Worked example: mean nearest-neighbour distance, elastic constant C11, longitudinal speed of sound and minimum optical phonon frequency of crystals that contain tin

In this exercise we work with 7 crystals that contain tin, whose mean nearest-neighbour distance, elastic constant C11, longitudinal speed of sound and minimum optical phonon frequency were computed at the MACE-MPA-0 level in MACE.

```
crystal           mean nearest-neighbour distance (Å)  C11 (GPa)  longitudinal speed of sound (km/s)  min. optical phonon at Γ (cm⁻¹)
Ni2SnBi (P-6m2)                                 2.599     137.38                                 3.8                              107
Ge7Sn2Pb3 (P3m1)                                2.629      65.88                                 3.1                               17
CuAuSnBi (P3m1)                                 2.734      88.85                                 2.9                               65
Si5Sn3 (R3m)                                    2.460     106.79                                 5.1                               47
Ba2NbSnO6 (I4/m)                                2.251     178.51                                 5.2                               48
Si2Ge3Sn (I-4m2)                                2.463     106.83                                 4.7                               68
InSn3 (I-42d)                                   3.063      56.34                                 2.7                               16
```

If the rows are compared pairwise, the one with the higher elastic constant C11 usually also has the higher minimum optical phonon frequency. Compare Ba2NbSnO6 with Si2Ge3Sn. With 178.51 GPa against 106.83 GPa, Ba2NbSnO6 has the higher elastic constant C11, and still its minimum optical phonon frequency is lower: 48 cm⁻¹ against 68 cm⁻¹.